## Crystals of space group R3m that contain tellurium: minimum optical phonon frequency and band gap

We report the minimum optical phonon frequency and band gap of 9 crystals of space group R3m that contain tellurium, calculated at the r2SCAN level with VASP. Mean atomic masses follow directly from the chemical formulae and were not computed.

| crystal | min. optical phonon at Γ (cm⁻¹) | band gap (eV) | mean atomic mass (u) |
|---|---|---|---|
| CdHgTeSe | 22 | 0.000 | 130 |
| InCdAsTe | 35 | 0.000 | 107 |
| Hg2TeS | 16 | 0.000 | 140 |
| SnPb3Te4 | 25 | 0.353 | 156 |
| CdPbTeS | 53 | 0.536 | 120 |
| Cd2TeSe | 31 | 0.633 | 108 |
| MnCdTe2 | 33 | 1.084 | 106 |
| Mg2TeSe | 48 | 2.366 | 64 |
| MgTe | 38 | 3.135 | 76 |

Minimum optical phonon frequencies range from 16 cm⁻¹ for Hg2TeS to 53 cm⁻¹ for CdPbTeS. The data show a tendency for minimum optical phonon frequency to be lower where mean atomic mass is higher. This does not hold for CdPbTeS and MnCdTe2: CdPbTeS has the higher mean atomic mass (120 u against 106 u), but its minimum optical phonon frequency is higher (53 cm⁻¹ against 33 cm⁻¹).